## Calculated density of states near the Fermi level, mean nearest-neighbour distance and maximum atomic spin moment of sheets that contain iodine

The table lists the density of states near the Fermi level, mean nearest-neighbour distance and maximum atomic spin moment of 7 sheets that contain iodine, calculated with rev-vdW-DF2 in VASP 6.6.1.

| crystal | form | DOS within 0.2 eV of the Fermi level (states/eV per atom) | mean nearest-neighbour distance (Å) | max. spin moment of an atom (μB) |
|---|---|---|---|---|
| CoNiI4 | single layer | 0.625 | 2.66 | 1.145 |
| FeI2 | parallel, I over I | 1.103 | 2.80 | 3.360 |
| CrPI | turned 180°, P over a hollow | 0.630 | 2.50 | 2.362 |
| Fe2AsI | single layer | 0.687 | 2.50 | 2.329 |
| CoI2 | turned 180°, I over a deeper I | 0.854 | 2.65 | 0.902 |
| FeCuI4 | single layer | 1.028 | 2.73 | 3.410 |
| LiFeI4 | single layer | 0.924 | 2.77 | 3.431 |

In most pairs of crystals, the one with the higher density of states near the Fermi level also has the larger mean nearest-neighbour distance. The trend fails for Fe2AsI against CoNiI4. With the higher density of states near the Fermi level (0.687 states/eV per atom against 0.625 states/eV per atom), Fe2AsI has the smaller mean nearest-neighbour distance (2.50 Å against 2.66 Å).